**Results for crystals of space group I-4 that contain tellurium: lattice parameter c, density and volume per atom**

The table lists the lattice parameter c, density and volume per atom of 6 crystals of space group I-4 that contain tellurium, which we calculate with r2SCAN+D3(BJ) in the unnamed code.

```
crystal       c (Å)  density (g/cm³)  volume per atom (Å³)
LiIn2AgTe4  12.6605            5.381                 32.98
MgZnCd2Te4  12.7588            5.270                 32.49
Ga2CdTe4    11.8024            5.650                 32.01
AlGaCu2Te4  11.9414            5.670                 26.88
ZnCu2GeTe4  11.9151            6.035                 26.67
BeCu2GeTe4  11.5914            5.941                 25.12
```

The table shows a tendency for the volume per atom to increase with the lattice parameter c. A case that does not fit is the comparison of MgZnCd2Te4 (lattice parameter c 12.7588 Å, volume per atom 32.49 Å³) with LiIn2AgTe4 (lattice parameter c 12.6605 Å, volume per atom 32.98 Å³), where the larger lattice parameter c is accompanied by a smaller volume per atom. MgZnCd2Te4 has the largest lattice parameter c in the table (12.7588 Å), and BeCu2GeTe4 has the smallest lattice parameter c (11.5914 Å).